# Crystals that contain gallium: calculated Young's modulus, longitudinal speed of sound and density

Calculated values of the Young's modulus, longitudinal speed of sound and density are reported for 16 crystals that contain gallium. UPET was used throughout, with PET-OMat-S as the method.

| crystal | structure | Young's modulus (GPa) | longitudinal speed of sound (km/s) | density (g/cm³) |
|---|---|---|---|---|
| AlGa2B3N6 | P31m | 316 | 9.374 | 4.5 |
| GaN | wurtzite | 286 | 7.444 | 5.9 |
| Sc2GaIn2N5 | C2/m | 258 | 6.943 | 6.4 |
| VGaO4 | C2/m | 135 | 6.742 | 4.3 |
| MgGaInO4 | Imma | 159 | 6.410 | 5.4 |
| LiGaSi | half-Heusler | 114 | 6.065 | 3.4 |
| GaIn2Cu3O6 | C2/m | 121 | 5.530 | 6.1 |
| GaIn2P3 | Cmc2_1 | 93 | 5.037 | 4.4 |
| AlGaAu2O4 | R-3m | 169 | 5.002 | 9.6 |
| AlGa6SbAs6 | Cm | 90 | 4.643 | 4.9 |
| Al2Ga2Sb3P | Cmm2 | 78 | 4.583 | 4.4 |
| Ga5As4N | R3m | 81 | 4.569 | 5.2 |
| AlGa5Sb2As4 | P1 | 86 | 4.525 | 4.9 |
| AgGaS2 | P-4m2 | 61 | 4.481 | 4.6 |
| AlGaIn2Se3S3 | P1 | 54 | 4.274 | 4.9 |
| Al2GaIn4B3Sb10 | C2 | 69 | 4.030 | 5.4 |

On the whole, crystals with a higher Young's modulus are found to have a higher longitudinal speed of sound. This tendency does not hold for AlGaAu2O4 and LiGaSi. Although AlGaAu2O4 has the higher Young's modulus of the two (169 GPa against 114 GPa), its longitudinal speed of sound, 5.002 km/s, is lower than that of LiGaSi, 6.065 km/s. Another deviation is observed for AlGa5Sb2As4, whose Young's modulus is higher than that of Al2Ga2Sb3P (86 GPa versus 78 GPa). Nevertheless, the longitudinal speed of sound obtained for AlGa5Sb2As4, 4.525 km/s, is lower than the 4.583 km/s found for Al2Ga2Sb3P. The highest Young's modulus in the table is found for AlGa2B3N6 (316 GPa), and the lowest for AlGaIn2Se3S3 (54 GPa). For the 4 crystals that contain nitrogen, the Young's modulus averages 235 GPa, against 102 GPa for all other entries.